**Computed work function and density of states near the Fermi level for films with (110) faces**

For 12 films with (110) faces, the work function and density of states near the Fermi level given below were obtained from PBE calculations carried out in CP2K. The calculations were performed on structures relaxed beforehand with LDA.

```
crystal        crystal structure   film  work function (eV)  DOS within 0.2 eV of the Fermi level (states/eV per atom)
Hf2Cu(110)                I4/mmm  6.6 Å                 4.0                                                      1.254
SrMgScCd(110)               P4mm  7.8 Å                 3.0                                                      1.195
TiMo(110)                   C2/m  6.9 Å                 3.7                                                      1.171
W2Mo(110)                   Cmme  3.8 Å                 4.2                                                      1.051
CuPt(110)                   P4mm  7.7 Å                 5.2                                                      0.748
MoSiGe(110)                 I4mm  4.6 Å                 4.4                                                      0.701
TiWSi4(110)                 F222  4.0 Å                 4.3                                                      0.576
MnAl2Ni(110)              P4/mmm  7.8 Å                 4.8                                                      0.505
TaNbWC3(110)                I4mm  6.6 Å                 3.8                                                      0.465
LuPtBi(110)         half-Heusler  6.9 Å                 3.8                                                      0.316
LaAlGe(110)               I4_1md  4.5 Å                 3.4                                                      0.303
HfC(110)               rock salt  6.5 Å                 3.2                                                      0.248
```

Neither a rising nor a falling trend of the work function with the density of states near the Fermi level can be identified in these data.